## A table of point defects in crystals that contain niobium and their distance to the site's neighbours, change in volume per atom and density of states near the Fermi level

Below are calculated distance to the site's neighbours, change in volume per atom and density of states near the Fermi level for 13 point defects in crystals that contain niobium. The calculations used r2SCAN+D3(BJ) and ran in the unnamed code.

| crystal | crystal structure | defect | mean distance to neighbours (Å) | change in volume (%) | DOS within 0.4 eV of the Fermi level (states/eV per atom) |
|---|---|---|---|---|---|
| Nb4N5 | I4/m | C-doped, cell of 36 atoms | 2.151 | 0.402 | 0.21 |
| NbSn2Se3S3 | P3m1 | As-doped, cell of 36 atoms | 2.574 | -0.157 | 0.22 |
| HfTaNbC3 | I4mm | Mo-doped, cell of 30 atoms | 2.264 | -0.432 | 0.29 |
| NbSe2 | P6_3/mmc | V-doped, cell of 24 atoms | 2.554 | -0.185 | 0.35 |
| Nb2GaC | P6_3/mmc | Zn-doped, cell of 32 atoms | 2.970 | 0.058 | 0.38 |
| NbWSeS3 | Cm | Te-doped, cell of 24 atoms | 2.747 | 1.503 | 0.40 |
| NbMoS4 | Cm | Te-doped, cell of 36 atoms | 2.731 | 2.053 | 0.48 |
| NbS2 | P6_3/mmc | 25% P | 2.352 | -1.352 | 0.48 |
| Nb3Ru | P4/mmm | Mo-doped, cell of 32 atoms | 2.750 | -0.379 | 0.56 |
| TiNbSe | P4/nmm | Br-doped, cell of 24 atoms | 2.712 | 0.771 | 0.57 |
| NbTe2 | CdI2 type | 12.5% Bi | 2.923 | -1.485 | 0.62 |
| Nb3Si | Pm-3n | Al-doped, cell of 32 atoms | 2.878 | 0.624 | 1.03 |
| Nb3In | Pm-3n | Ge-doped, cell of 32 atoms | 2.858 | -1.015 | 1.18 |

Sort the crystals by density of states near the Fermi level, and the distance to the site's neighbours mostly climbs along with it. Not every crystal fits. Br-doped TiNbSe has a higher density of states near the Fermi level than Zn-doped Nb2GaC, 0.57 states/eV per atom against 0.38 states/eV per atom. Yet its distance to the site's neighbours is smaller, 2.712 Å against 2.970 Å. The density of states near the Fermi level ranges from 0.21 states/eV per atom for C-doped Nb4N5 up to 1.18 states/eV per atom for Ge-doped Nb3In.